Calculated longitudinal speed of sound, elastic constant C12, Fermi velocity and density of states near the Fermi level of crystals that contain manganese

The table reports longitudinal speed of sound, elastic constant C12, Fermi velocity and density of states near the Fermi level for 16 crystals that contain manganese. These values were not measured but calculated, with PBEsol in VASP 6.6.1.

| crystal | longitudinal speed of sound (km/s) | C12 (GPa) | mean Fermi velocity (×10⁵ m/s) | DOS within 0.2 eV of the Fermi level (states/eV per atom) |
|---|---|---|---|---|
| MnNiSb (half-Heusler) | 5.043 | 94.5 | 8.069 | 0.24 |
| MnPdSb (half-Heusler) | 4.237 | 101.5 | 7.928 | 0.27 |
| LuMnRh2 (Heusler) | 4.529 | 124.3 | 3.068 | 0.45 |
| Ti2MnCo (P4/mmm) | 6.678 | 128.1 | 2.593 | 0.48 |
| MnAl3 (Cu3Au type) | 7.293 | 80.6 | 4.282 | 0.52 |
| MnSe (rock salt) | 4.143 | 17.0 | 5.637 | 0.59 |
| Mn3N (P-6m2) | 8.694 | 191.4 | 3.350 | 0.67 |
| HfVMn2 (Heusler) | 5.330 | 110.0 | 3.666 | 0.74 |
| MnZn2 (P4/mmm) | 4.571 | 11.6 | 3.753 | 0.77 |
| MnAl2 (fluorite) | 5.784 | 64.3 | 4.371 | 0.80 |
| V2MnCo (P4/mmm) | 6.803 | 151.9 | 2.560 | 0.86 |
| MnSi (CsCl type) | 7.933 | 183.4 | 4.108 | 0.95 |
| Mn2FeNi (P4/mmm) | 6.025 | 181.9 | 2.387 | 0.99 |
| Mn3Pt (Cu3Au type) | 6.543 | 204.4 | 3.488 | 1.21 |
| MnFeCo (I4mm) | 5.690 | 128.0 | 2.767 | 1.21 |
| CaMn (CsCl type) | 4.018 | 24.1 | 2.906 | 1.29 |

Values of the longitudinal speed of sound range from 4.018 km/s for CaMn to 8.694 km/s for Mn3N. In most cases, the longitudinal speed of sound is higher where the elastic constant C12 is higher. One deviation is seen for LuMnRh2 compared with MnAl2: the elastic constant C12 is higher for LuMnRh2 (124.3 GPa) than for MnAl2 (64.3 GPa), whereas the longitudinal speed of sound of LuMnRh2 (4.529 km/s) is lower than that of MnAl2 (5.784 km/s). In the comparison of MnFeCo with MnAl3, a similar deviation is observed. The higher elastic constant C12 is found for MnFeCo, with 128.0 GPa against 80.6 GPa, while the longitudinal speed of sound of MnFeCo, 5.690 km/s, is lower than the 7.293 km/s calculated for MnAl3.